The values in the table were obtained from SevenNet-l3i5 calculations in SevenNet and cover the mean nearest-neighbour distance and surface energy of 11 films with (001) faces.

| crystal | crystal structure | film | mean nearest-neighbour distance (Å) | surface energy (J/m²) |
|---|---|---|---|---|
| Hf3CN2(001) | Immm | 14.5 Å | 2.23 | 1.904 |
| WSi2(001) | I4/mmm | 11.8 Å | 2.64 | 1.835 |
| Sb3N5(001) | Cmcm | 15.6 Å | 2.06 | 1.291 |
| MnFe6(001) | C2/m | 11.3 Å | 2.41 | 2.662 |
| CaMoO4(001) | I4_1/a | 5.7 Å | 1.89 | 0.357 |
| HfTiO4(001) | P-42_1m | 6.2 Å | 1.86 | 0.871 |
| ZrO2(001) | Pnma | 9.7 Å | 2.02 | 0.698 |
| TiO2(001) | I4_1/amd | 7.3 Å | 1.95 | 1.013 |
| ZrTiO4(001) | P2/c | 12.7 Å | 1.95 | 0.932 |
| Hf2Ag(001) | I4/mmm | 17.7 Å | 2.98 | 2.140 |
| LuN(001) | rock salt | 11.8 Å | 2.33 | 1.147 |

A higher surface energy tended to go with a larger mean nearest-neighbour distance in this set. TiO2(001) did not follow this tendency. Its surface energy was higher than that of ZrO2(001) (1.013 J/m² against 0.698 J/m²), yet its mean nearest-neighbour distance was smaller, at 1.95 Å against 2.02 Å.